Here we turn to 6 films with (100) faces. Their work function and density of states near the Fermi level, as calculated with AM05 in Quantum ESPRESSO, are listed in the table that follows. Before these calculations were made, the crystal structures had been relaxed with a different method, PBEsol.

<table>
<tr><th>crystal</th><th>crystal structure</th><th>film</th><th>work function (eV)</th><th>DOS within 0.2 eV of the Fermi level (states/eV per atom)</th></tr>
<tr><td>HfTiSi2(100)</td><td>Pmn2_1</td><td>7.4 Å</td><td>3.7</td><td>0.585</td></tr>
<tr><td>TaCrO4(100)</td><td>Cmmm</td><td>9.7 Å</td><td>4.7</td><td>0.411</td></tr>
<tr><td>MoSi2(100)</td><td>I4/mmm</td><td>8.0 Å</td><td>4.8</td><td>0.575</td></tr>
<tr><td>PdPtSi2(100)</td><td>Pmn2_1</td><td>3.5 Å</td><td>4.8</td><td>0.634</td></tr>
<tr><td>VRuO4(100)</td><td>Cmmm</td><td>13.0 Å</td><td>5.2</td><td>0.565</td></tr>
<tr><td>SnSb(100)</td><td>I-4m2</td><td>14.9 Å</td><td>4.1</td><td>0.498</td></tr>
</table>

Comparing the density of states near the Fermi level with the work function, we find no clear pattern connecting the two for these crystals. The work function is largest for VRuO4(100), where it reaches 5.2 eV, and smallest for HfTiSi2(100), where it comes to 3.7 eV.